# Crystals of the CsCl type: lattice parameter a and degree of spin polarisation near the Fermi level

Listed here are 6 crystals of the CsCl type with their lattice parameter a and degree of spin polarisation near the Fermi level. The values come from calculations with revPBE, run in GPAW. Mean atomic masses in the table come directly from the formulas, not from the calculations.

| crystal | mean atomic mass (u) | a (Å) | degree of spin polarisation (%) |
|---|---|---|---|
| ZrCu | 77.39 | 3.2914 | 9.87 |
| TiCo | 53.40 | 3.0058 | 54.49 |
| FeCo | 57.39 | 2.8708 | 53.89 |
| CoSi | 43.51 | 2.8065 | 57.66 |
| VFe | 53.39 | 2.9093 | 57.32 |
| AlFe | 41.41 | 2.8984 | 77.56 |

In this set the degree of spin polarisation near the Fermi level is highest for AlFe (77.56 %) and lowest for ZrCu (9.87 %). Without exception, the crystal ranked first in degree of spin polarisation near the Fermi level is ranked last in mean atomic mass, and so on down the list. Split by whether they contain iron, the crystals give mean degrees of spin polarisation near the Fermi level of 62.92 % for the 3 that do and 40.67 % for the others.